Crystals of two elements: density and formation energy

The table lists density and formation energy for 11 crystals of two elements. All values were calculated with LDA in CP2K. With LDA, volumes tend to be slightly too small. This makes the densities slightly too high.

| crystal | density (g/cm³) | formation energy (eV/atom) |
|---|---|---|
| AlCd (Fd-3m) | 5.974 | 0.219 |
| Sb2Te (P4/nmm) | 7.197 | 0.185 |
| SbP2 (P2_1/m) | 5.085 | 0.177 |
| CuSb4 (Ccce) | 7.561 | 0.170 |
| GeTe (wurtzite) | 5.170 | 0.129 |
| NiCu2 (I4/mmm) | 9.622 | 0.024 |
| CuSe (Pmmn) | 6.784 | -0.056 |
| FeTe2 (Pa-3) | 8.698 | -0.105 |
| NiTe2 (Pa-3) | 8.313 | -0.118 |
| NiS (rock salt) | 6.188 | -0.400 |
| Cr2S3 (R-3) | 4.401 | -0.901 |

- AlCd and Cr2S3 mark the two ends of the formation energy range. The value is 0.219 eV/atom for AlCd and -0.901 eV/atom for Cr2S3.
- The formation energy does not follow the density in any clear way in these data.
- The 3 crystals that contain antimony have a mean formation energy of 0.177 eV/atom. The others have a mean of -0.151 eV/atom.